## Crystals that contain molybdenum: density of states near the Fermi level, mean nearest-neighbour distance and formation energy

Listed here are 15 crystals that contain molybdenum together with their density of states near the Fermi level, mean nearest-neighbour distance and formation energy. The calculations used PBE as implemented in the unnamed plane-wave code. The mean atomic mass is not a calculated result. It follows from the formula.

\begin{tabular}{lrrrr}
\hline
crystal & mean atomic mass (u) & DOS within 0.2 eV of the Fermi level (states/eV per atom) & mean nearest-neighbour distance (Å) & formation energy (eV/atom) \\
\hline
Cs2CdMoF6 (Fm-3m) & 58.8 & 0.766 & 2.40 & -2.316 \\
Nb2MoN3 (Immm) & 54.0 & 0.577 & 2.18 & -0.656 \\
MoN (P6\_3/mmc) & 55.0 & 0.393 & 2.16 & -0.388 \\
Hf2TiMoSi4 (Pmm2) & 76.6 & 0.647 & 2.65 & -0.364 \\
WMo3N4 (C2/m) & 66.0 & 0.464 & 2.17 & -0.342 \\
TaVMoC3 (P3m1) & 60.6 & 0.560 & 2.16 & -0.334 \\
VNi4Mo (C2/m) & 63.6 & 0.796 & 2.53 & -0.172 \\
Zr2V2WMo (C2/m) & 94.0 & 1.152 & 2.78 & -0.102 \\
Nb2V2WMo (C2/m) & 94.6 & 0.500 & 2.72 & -0.062 \\
W5Mo2 (Fmmm) & 158.7 & 0.495 & 2.75 & -0.006 \\
Ga3Mo2 (P4/m) & 80.2 & 0.622 & 2.58 & -0.005 \\
W3Mo (Cmmm) & 161.9 & 0.497 & 2.75 & 0.003 \\
RuMoN2 (R-3m) & 56.3 & 0.727 & 2.15 & 0.367 \\
WMo (R-3m) & 139.9 & 0.798 & 2.72 & 0.390 \\
AgMo (CsCl type) & 101.9 & 1.410 & 2.79 & 0.966 \\
\hline
\end{tabular}

- Formation energy ranges from -2.316 eV/atom for Cs2CdMoF6 up to 0.966 eV/atom for AgMo.
- On the whole, formation energy follows mean atomic mass: where the mean atomic mass is higher, the formation energy tends to be higher.
- The trend does not hold for Hf2TiMoSi4 and RuMoN2. Although the mean atomic mass of Hf2TiMoSi4 is higher (76.6 u versus 56.3 u), its formation energy is lower (-0.364 eV/atom versus 0.367 eV/atom).